A table of crystals that contain oxygen with their band gaps

Let us work through a set of 13 crystals that contain oxygen. Their band gaps were calculated with GPAW 26.7.0 at the GLLB-SC level and are listed below. The atomic positions and cell shapes were taken from a relaxation with r2SCAN. The mean atomic mass listed here follows from the formula and does not depend on the calculations.

| crystal | structure | mean atomic mass (u) | band gap (eV) |
|---|---|---|---|
| NbRhO4 | I4_1md | 43 | 2.1 |
| HfTiO4 | P-4m2 | 48 | 4.4 |
| ZrO2 | P4_2/nmc | 41 | 7.2 |
| CsPbHCO3 | P-6m2 | 57 | 2.9 |
| HfO2 | P4_2/nmc | 70 | 7.8 |
| TiSnPb2O6 | Fm-3m | 68 | 4.5 |
| ScTaO4 | P2/c | 48 | 6.9 |
| HfO2 | Pca2_1 | 70 | 7.5 |
| HfSiO4 | F-43m | 45 | 9.5 |
| ZrTi3O8 | Pm | 30 | 5.2 |
| Ti2SnO6 | C2 | 34 | 6.3 |
| Sr2Hf2TeO5 | I422 | 74 | 3.5 |
| Ba2BiSbO6 | R-3 | 70 | 3.4 |

The largest band gap in the table belongs to HfSiO4 (9.5 eV). The smallest belongs to NbRhO4 (2.1 eV). If we sort the crystals by band gap, the mean atomic mass values come out in no recognisable order. As always with such calculations, they do not show whether all of these crystals can be made, and some have only been studied on paper.